Listed are 10 crystals of space group P4/mmm with their Poisson's ratio, transverse speed of sound, Young's modulus and elastic constant C11, each calculated with PBE in VASP.

| crystal | Poisson's ratio | transverse speed of sound (km/s) | Young's modulus (GPa) | C11 (GPa) |
|---|---|---|---|---|
| TiTaMo2 | 0.42 | 1.8 | 98.2 | 274.84 |
| K2BrCl | 0.31 | 1.7 | 19.3 | 43.23 |
| CdSnSeS | 0.30 | 2.1 | 69.1 | 85.77 |
| Cd3SnTe4 | 0.30 | 1.8 | 54.9 | 69.58 |
| CoRu2W | 0.27 | 3.4 | 409.6 | 450.40 |
| InBiN2 | 0.27 | 2.7 | 181.6 | 218.84 |
| KLaSn2O6 | 0.26 | 3.7 | 206.8 | 262.28 |
| CaTiSeO2 | 0.25 | 3.9 | 157.5 | 278.98 |
| YSc2GaN4 | 0.22 | 4.8 | 290.9 | 331.04 |
| Sr2AsH | 0.22 | 2.5 | 60.8 | 77.97 |

Crystals with a higher transverse speed of sound tend to have a lower Poisson's ratio. An exception is KLaSn2O6: its transverse speed of sound is higher than that of Sr2AsH (3.7 km/s against 2.5 km/s), yet its Poisson's ratio is higher (0.26 against 0.22). Such calculations leave open whether each crystal here can actually be made, and a few are known only on paper.